Substitution energy and distance to the site's neighbours of point defects in crystals that contain niobium

The table below covers 7 point defects in crystals that contain niobium and gives the substitution energy and distance to the site's neighbours of each. r2SCAN calculations in the unnamed code supply every value.

| crystal | crystal structure | defect | substitution energy (eV) | mean distance to neighbours (Å) |
|---|---|---|---|---|
| NbMo2CN2 | P3m1 | B-doped, cell of 24 atoms | 0.14 | 2.2293 |
| TaNb2C3 | Immm | Zr-doped, +2% biaxial strain in the (001) plane, cell of 30 atoms | -0.75 | 2.2887 |
| Nb4PC2S | P-6m2 | O-doped, +2.4% biaxial strain in the (0001) plane, cell of 32 atoms | -1.04 | 2.4272 |
| Nb4As3P | C2 | Se-doped, cell of 32 atoms | -0.03 | 2.6071 |
| TaNbAsP | Imm2 | Ge-doped, cell of 36 atoms | 1.14 | 2.6147 |
| Ta2NbGe6 | C222 | Ti-doped, cell of 36 atoms | -0.69 | 2.7760 |
| Nb5Si3 | P6_3/mcm | As-doped, cell of 32 atoms | -0.05 | 2.8281 |

Ge-doped TaNbAsP has the highest substitution energy in the table, at 1.14 eV, and O-doped Nb4PC2S has the lowest, at -1.04 eV. We see no clear link between the distance to the site's neighbours and the substitution energy across this table. The 3 crystals that contain carbon have a mean substitution energy of -0.55 eV. The others average 0.09 eV. Se-doped Nb4As3P and Ge-doped TaNbAsP have nearly the same distance to the site's neighbours (2.6071 Å and 2.6147 Å) but clearly different substitution energies (-0.03 eV and 1.14 eV). All defects are neutral. Their energies assume that atoms are exchanged with the pure elements.